This table collects PBEsol results for the volume per atom and formation energy of 8 crystals of four elements. I performed the calculations with SIESTA.

| crystal | volume per atom (Å³) | formation energy (eV/atom) |
|---|---|---|
| La2CdSiO6 (R-3) | 12.282 | -2.907 |
| Ba2HfPbO6 (P4/mmm) | 15.150 | -2.695 |
| TiVCo2Si2 (P2_1/m) | 12.208 | -0.781 |
| Na3SbAs2Cl2 (Fmm2) | 23.946 | -0.756 |
| CoPd3Si3Ge (Pm) | 14.113 | -0.540 |
| TiVSi3Ge (C2) | 13.604 | -0.535 |
| ScNbSi2Te8 (Cm) | 26.978 | -0.387 |
| In2Ag2Te3S (C2) | 30.909 | -0.236 |

Crystals with a larger volume per atom tend to have a higher formation energy as well. An exception: Ba2HfPbO6 has a larger volume per atom than TiVSi3Ge (15.150 Å³ against 13.604 Å³), yet its formation energy of -2.695 eV/atom is lower than the -0.535 eV/atom of TiVSi3Ge.

I find a similar volume per atom for La2CdSiO6 and TiVCo2Si2, 12.282 Å³ against 12.208 Å³, while the formation energy separates them clearly, -2.907 eV/atom against -0.781 eV/atom. I find the highest formation energy for In2Ag2Te3S and the lowest for La2CdSiO6, at -0.236 eV/atom and -2.907 eV/atom respectively.

Whether all of these crystals can actually be made is not addressed by the calculations, and some of them exist only on paper.